The table below lists the Poisson's ratio, longitudinal speed of sound, elastic constant C33 and maximum zone-centre phonon frequency without LO shift of 11 crystals of space group P4/mmm. I calculated all values with PBEsol in the unnamed plane-wave code.

| crystal | Poisson's ratio | longitudinal speed of sound (km/s) | C33 (GPa) | max. phonon at Γ, no LO shift (cm⁻¹) |
|---|---|---|---|---|
| CoCuSn4 | 0.326 | 4.1 | 142.5 | 187 |
| TaCuIr2 | 0.305 | 5.0 | 423.9 | 207 |
| TiAg3 | 0.369 | 4.3 | 157.3 | 225 |
| TaNbW2 | 0.353 | 4.8 | 402.2 | 242 |
| TaNb4Mo5 | 0.331 | 5.8 | 411.5 | 260 |
| Ti5Cu3 | 0.332 | 5.8 | 169.7 | 297 |
| TiRu2Ge | 0.321 | 6.1 | 420.6 | 316 |
| ZrTaCN | 0.232 | 7.2 | 745.7 | 611 |
| NaLaPb2O6 | 0.321 | 5.0 | 216.2 | 617 |
| BaSrTa2O6 | 0.298 | 6.1 | 400.4 | 667 |
| TiTa2VC4 | 0.208 | 7.8 | 723.3 | 686 |

If I sort the table by elastic constant C33, ZrTaCN comes out on top at 745.7 GPa and CoCuSn4 at the bottom at 142.5 GPa. The elastic constant C33 and the longitudinal speed of sound largely move in step: the higher the one, the higher the other, as a rule. The rule does not hold for TaCuIr2 compared with BaSrTa2O6. Its elastic constant C33 is higher (423.9 GPa versus 400.4 GPa), but its longitudinal speed of sound is lower (5.0 km/s versus 6.1 km/s). The 6 crystals that contain tantalum have a mean elastic constant C33 of 517.8 GPa, the others one of 221.3 GPa.